## Computed net spin moments per atom for a set of crystals of space group Cmmm that contain platinum

Here we compare 11 crystals of space group Cmmm that contain platinum in terms of their net spin moments per atom. The values were computed with LDA, using SIESTA. The geometries used here come from an earlier relaxation with PBEsol. The mean atomic mass is included for reference. It comes from the formula, not from the calculations.

| crystal | mean atomic mass (u) | net moment per atom (μB) |
|---|---|---|
| Mn2Ni9Pt | 69.4 | 0.850 |
| FeNi2Pt | 92.1 | 1.094 |
| Co3Pt | 93.0 | 1.334 |
| MnFePdPt | 103.1 | 1.773 |
| MnCo2Pt5 | 143.5 | 1.008 |
| Fe2NiPt | 91.4 | 1.579 |
| MnCr2Ni2Pt3 | 107.7 | 1.042 |
| Fe2CoPt | 91.4 | 1.775 |
| Fe2PdPt | 103.3 | 1.609 |
| Fe3Ni2Pt | 80.0 | 1.592 |
| Al4CoCu2Pt | 61.1 | 0.026 |

In this set, no crystal exceeds Fe2CoPt in net spin moment per atom (1.775 μB), and none falls below Al4CoCu2Pt (0.026 μB). No clear connection between the mean atomic mass and the net spin moment per atom emerges from these data. For the 6 crystals that contain iron, the net spin moment per atom averages 1.570 μB. The other crystals in the table average 0.852 μB.